Density, lattice parameter b and lattice parameter a for crystals of space group Immm that contain gallium

The table below gives calculated density, lattice parameter b and lattice parameter a for 6 crystals of space group Immm that contain gallium, obtained with PBEsol as implemented in the unnamed plane-wave code. Mean atomic masses are included for reference and are derived from the formulae, not from the calculations.

```
crystal,mean atomic mass (u),density (g/cm³),b (Å),a (Å)
Sc4GaN5,31.96,4.896,4.4580,3.130
Sc3Ga2N5,34.43,5.460,4.4417,3.094
Ga3RuC4,44.79,6.564,4.1033,3.064
Ca3Ga8,61.64,4.926,4.2593,4.214
Y3Ga8,74.95,6.423,4.2094,4.061
Ga8Pb3,107.22,8.127,4.3483,4.223
```

Of the crystals listed, Ga3RuC4 has the smallest lattice parameter a (3.064 Å) and Ga8Pb3 the largest (4.223 Å). As a rule, though not without exception, a larger lattice parameter a is accompanied by a higher mean atomic mass in this set. Sc4GaN5 and Ga3RuC4 go against this tendency. The lattice parameter a of Sc4GaN5 is larger (3.130 Å compared with 3.064 Å), but its mean atomic mass, at 31.96 u, is lower than the 44.79 u of Ga3RuC4. Ca3Ga8 and Ga8Pb3 have nearly the same lattice parameter a (4.214 Å and 4.223 Å) but clearly different values of mean atomic mass (61.64 u and 107.22 u).